**Table of effective hole mass, density and effective electron mass for crystals of space group P-42_1m**

Unnamed-code calculations with r2SCAN supplied the effective hole mass, density and effective electron mass of the 7 crystals of space group P-42_1m tabulated below.

\begin{tabular}{lrrr}
\hline
crystal & hole mass (mₑ) & density (g/cm³) & electron mass (mₑ) \\
\hline
AlGaTeO6 & 1.378 & 5.9 & 0.339 \\
Ti2Sn3O10 & 2.301 & 5.9 & 0.470 \\
HfGeO4 & 1.991 & 8.0 & 0.474 \\
YAgS2 & 0.675 & 4.9 & 0.479 \\
Lu2Si3N4O3 & 1.527 & 6.5 & 0.504 \\
La2Si3N4O3 & 1.382 & 5.0 & 1.063 \\
MgTaNbO6 & 1.962 & 6.4 & 1.866 \\
\hline
\end{tabular}

The effective hole mass gives little guide to the effective electron mass here. Between AlGaTeO6, at 0.339 mₑ, and MgTaNbO6, at 1.866 mₑ, lie all other effective electron masses of the table. HfGeO4 and MgTaNbO6 have nearly the same effective hole mass, 1.991 mₑ and 1.962 mₑ, but clearly different effective electron masses, 0.474 mₑ and 1.866 mₑ.